# Films with (100) faces: surface energy, ionisation energy and mean nearest-neighbour distance

The table lists 8 films with (100) faces with their surface energy, ionisation energy and mean nearest-neighbour distance. All values were calculated with r2SCAN in the unnamed plane-wave code.

| crystal | crystal structure | film | surface energy (J/m²) | ionisation energy (eV) | mean nearest-neighbour distance (Å) |
|---|---|---|---|---|---|
| SrCl2(100) | Pnnm | 16.5 Å | 0.29 | 7.804 | 2.87 |
| TeO2(100) | P2_12_12_1 | 10.7 Å | 0.61 | 6.903 | 1.87 |
| InTlS2(100) | I4/mcm | 7.7 Å | 0.21 | 6.326 | 2.68 |
| Pb3O4(100) | Pbam | 10.2 Å | 0.32 | 6.324 | 2.22 |
| GaAlAs2(100) | Pmn2_1 | 8.1 Å | 0.78 | 5.450 | 2.43 |
| Al2GaInN4(100) | I-4 | 9.0 Å | 2.85 | 5.042 | 1.87 |
| Ba2Cu2O3(100) | C2/m | 12.9 Å | 0.55 | 3.466 | 1.98 |
| CsRb4Ca2As3(100) | I4/mmm | 10.9 Å | 0.31 | 1.846 | 3.29 |

The surface energy mostly falls as the mean nearest-neighbour distance rises. Crystals with a larger mean nearest-neighbour distance usually show a lower surface energy. GaAlAs2(100) and Ba2Cu2O3(100) go against this tendency. GaAlAs2(100) has the larger mean nearest-neighbour distance of the two (2.43 Å against 1.98 Å). Yet its surface energy is higher (0.78 J/m² against 0.55 J/m²). Another exception is the pair of CsRb4Ca2As3(100) and InTlS2(100). CsRb4Ca2As3(100) has the larger mean nearest-neighbour distance, with 3.29 Å against 2.68 Å. Yet the surface energy of CsRb4Ca2As3(100) is higher, with 0.31 J/m² against 0.21 J/m².